### Overview of crystals that contain tin with calculated formation energy and refractive index at 589 nm

We calculate the formation energy and refractive index at 589 nm of 9 crystals that contain tin with HSE06, using VASP 6.6.1, and collect the values in the table below.

```json
[
  {"crystal": "Mg4ZnSnO6 (P-3m1)", "formation energy (eV/atom)": -2.1701, "refractive index at 589 nm": 1.458},
  {"crystal": "GeSnO4 (I-4)", "formation energy (eV/atom)": -1.5590, "refractive index at 589 nm": 1.565},
  {"crystal": "SrSnO3 (Imma)", "formation energy (eV/atom)": -2.3137, "refractive index at 589 nm": 1.892},
  {"crystal": "Sr2ZrSnO6 (P4/mmm)", "formation energy (eV/atom)": -2.8618, "refractive index at 589 nm": 1.909},
  {"crystal": "Si5SnN8 (Pm)", "formation energy (eV/atom)": -0.8948, "refractive index at 589 nm": 1.990},
  {"crystal": "Ba3SnO4 (Amm2)", "formation energy (eV/atom)": -2.3097, "refractive index at 589 nm": 2.146},
  {"crystal": "ZrSnPb2O6 (P4/mmm)", "formation energy (eV/atom)": -1.9673, "refractive index at 589 nm": 2.306},
  {"crystal": "Ti2SnPbO6 (I4mm)", "formation energy (eV/atom)": -2.4044, "refractive index at 589 nm": 2.329},
  {"crystal": "ZrGe2SnO6 (P4/mmm)", "formation energy (eV/atom)": -1.5289, "refractive index at 589 nm": 2.523}
]
```

- Mg4ZnSnO6 marks the lower end of the refractive index at 589 nm values with 1.458, and ZrGe2SnO6 the upper end with 2.523.
- Sorting by formation energy leaves the refractive index at 589 nm without a recognizable pattern.
- For the 3 crystals that contain zirconium, the mean refractive index at 589 nm comes to 2.246. The remaining crystals average 1.897.
- GeSnO4 and ZrGe2SnO6 have nearly the same formation energy (−1.5590 eV/atom and −1.5289 eV/atom) but clearly different values of the refractive index at 589 nm (1.565 and 2.523).